For 11 crystals that contain thallium, the mean nearest-neighbour distance and maximum zone-centre phonon frequency without LO shift were calculated with PBEsol in the unnamed code and are given in the table.

```
crystal    structure  mean nearest-neighbour distance (Å)  max. phonon at Γ, no LO shift (cm⁻¹)
VTlO3           Pbcm                                 1.91                                957.88
TaTlO3          Pbcm                                 1.98                                928.72
Tl3SbS3          R3m                                 2.69                                303.05
GaTlSe2         R-3m                                 2.76                                195.99
Tl3BiSe3         R3m                                 2.87                                163.96
Tl2ICl          Amm2                                 3.08                                111.33
InTlTe          Pnma                                 3.22                                 96.28
KTlTe           Pnma                                 3.26                                129.87
RbTlTe          Pnma                                 3.31                                107.32
KTlPb2I6      P4/mmm                                 3.34                                123.49
RbTlPb2I6     P4/mmm                                 3.34                                123.08
```

The values of maximum zone-centre phonon frequency without LO shift span from 957.88 cm⁻¹ for VTlO3 down to 96.28 cm⁻¹ for InTlTe. The maximum zone-centre phonon frequency without LO shift tends to fall as the mean nearest-neighbour distance rises across the table. KTlPb2I6 and InTlTe are one exception to this tendency: KTlPb2I6 has the larger mean nearest-neighbour distance (3.34 Å against 3.22 Å), yet its maximum zone-centre phonon frequency without LO shift is higher (123.49 cm⁻¹ against 96.28 cm⁻¹).